Films with (11-20) faces: calculated density of states near the Fermi level, surface energy and work function

Listed below are the calculated density of states near the Fermi level, surface energy and work function of 17 films with (11-20) faces. The calculations were done with PBEsol in CP2K 2026.2.

```
crystal            crystal structure   film  DOS within 0.2 eV of the Fermi level (states/eV per atom)  surface energy (J/m²)  work function (eV)
HfMoN2(11-20)                  P-6m2  6.0 Å                                                       0.87                   1.94               3.929
Ti2AlC(11-20)               P6_3/mmc  7.6 Å                                                       0.78                   2.70               3.269
V2C(11-20)                 CdI2 type  5.7 Å                                                       0.76                   3.80               3.862
TiN(11-20)                   WC type  8.6 Å                                                       0.66                   2.63               3.518
SiSn(11-20)                NiAs type  3.8 Å                                                       0.65                   0.62               4.991
ZrHf3N4(11-20)                  R-3m  4.8 Å                                                       0.63                   3.15               3.582
NbVCO(11-20)                     R3m  9.1 Å                                                       0.62                   2.64               3.839
ZrNb3C2N2(11-20)                P3m1  7.7 Å                                                       0.60                   3.23               3.822
Sr2AgPtAs2(11-20)              P-6m2  8.7 Å                                                       0.58                   0.97               3.816
ZrHfN2(11-20)                  P-6m2  6.3 Å                                                       0.57                   2.84               3.840
Al3CoCu(11-20)                  P3m1  6.1 Å                                                       0.56                   1.78               4.796
TaNbC2(11-20)                  P-6m2  7.4 Å                                                       0.53                   2.56               4.287
MoSiC2(11-20)                 P6_3mc  7.7 Å                                                       0.50                   2.11               4.759
CuAuSn2(11-20)                 P-3m1  8.5 Å                                                       0.44                   0.86               4.556
Al3NiCu(11-20)                  P3m1  6.1 Å                                                       0.36                   1.57               4.720
PdTeSe(11-20)                   P3m1  9.8 Å                                                       0.33                   0.83               4.601
ZrHfCN(11-20)                    R3m  8.1 Å                                                       0.25                   3.37               3.312
```

- At the two ends of the range in surface energy are V2C(11-20), with 3.80 J/m², and SiSn(11-20), with 0.62 J/m².
- In most cases, a larger work function goes together with a lower surface energy.
- The trend does not hold for V2C(11-20) and TiN(11-20). Although V2C(11-20) has the larger work function of the two (3.862 eV against 3.518 eV), its surface energy is higher than that of TiN(11-20) (3.80 J/m² against 2.63 J/m²).
- Here, too, the tendency does not hold for TaNbC2(11-20) compared with Sr2AgPtAs2(11-20). With 4.287 eV, TaNbC2(11-20) has the larger work function of the two (against 3.816 eV for Sr2AgPtAs2(11-20)), but its surface energy, 2.56 J/m², is higher than that of Sr2AgPtAs2(11-20), 0.97 J/m².